## Calculated defect formation energy, maximum shift of a host atom and density of states near the Fermi level of ruthenium vacancies

The table below lists the defect formation energy, maximum shift of a host atom and density of states near the Fermi level of 6 ruthenium vacancies, as calculated with LDA in VASP 6.6.1.

| crystal | crystal structure | defect | defect formation energy (eV) | max. shift of a host atom (Å) | DOS within 0.4 eV of the Fermi level (states/eV per atom) |
|---|---|---|---|---|---|
| SrRuO3 | Cmcm | Ru vacancy, cell of 29 atoms | 3.1 | 0.356 | 0.7 |
| AlRu3 | Fm-3m | Ru vacancy (next to 4 Al and 4 Ru), cell of 31 atoms | 0.3 | 0.269 | 1.2 |
| Ru2B3 | P6_3/mmc | Ru vacancy, cell of 39 atoms | 3.1 | 0.113 | 0.2 |
| NiRu | R-3m | Ru vacancy, cell of 31 atoms | 1.7 | 0.070 | 1.4 |
| CoIrRu | P3m1 | Ru vacancy, cell of 26 atoms | 2.2 | 0.065 | 1.3 |
| TaNbRu6 | P4/mmm | Ru vacancy (next to 4 Nb and 8 Ru), cell of 31 atoms | 2.5 | 0.037 | 1.1 |

Across the table, crystals with a higher defect formation energy mostly have a lower density of states near the Fermi level, although the link is not strict. One exception is the Ru vacancy in NiRu compared with the Ru vacancy in AlRu3. Although the defect formation energy of the Ru vacancy in NiRu is higher, at 1.7 eV against 0.3 eV, its density of states near the Fermi level of 1.4 states/eV per atom is higher than the 1.2 states/eV per atom of the Ru vacancy in AlRu3.

Here the defects carry no charge, and their energies are stated relative to exchanging atoms with the pure elements.